# Crystals of space group Fd-3m that contain silver: band gap, volume per atom and formation energy

We list 9 crystals of space group Fd-3m that contain silver in the table below. Each row shows the band gap, volume per atom and formation energy of one crystal. These values were computed with PBEsol in VASP.

```
crystal  band gap (eV)  volume per atom (Å³)  formation energy (eV/atom)
AgPO3            0.607                 9.666                     -1.2999
AlAg             0.000                16.683                      0.0803
VAgO3            0.435                11.952                     -1.5347
TaAgO3           0.839                14.073                     -1.9722
CdAg             0.000                18.223                     -0.0348
AgNbO3           0.740                14.267                     -1.7166
ZnAg             0.000                15.382                     -0.0031
InAg             0.000                20.324                      0.0927
AgSbO3           0.148                13.625                     -1.0558
```

5 crystals in the table contain oxygen. Their mean band gap is 0.554 eV. The mean for the other crystals is 0.000 eV. In most cases, the crystal with the larger band gap has the lower formation energy. AgPO3 and VAgO3 go against this tendency. The band gap of AgPO3 is larger, at 0.607 eV against 0.435 eV. Yet its formation energy is higher, at -1.2999 eV/atom against -1.5347 eV/atom.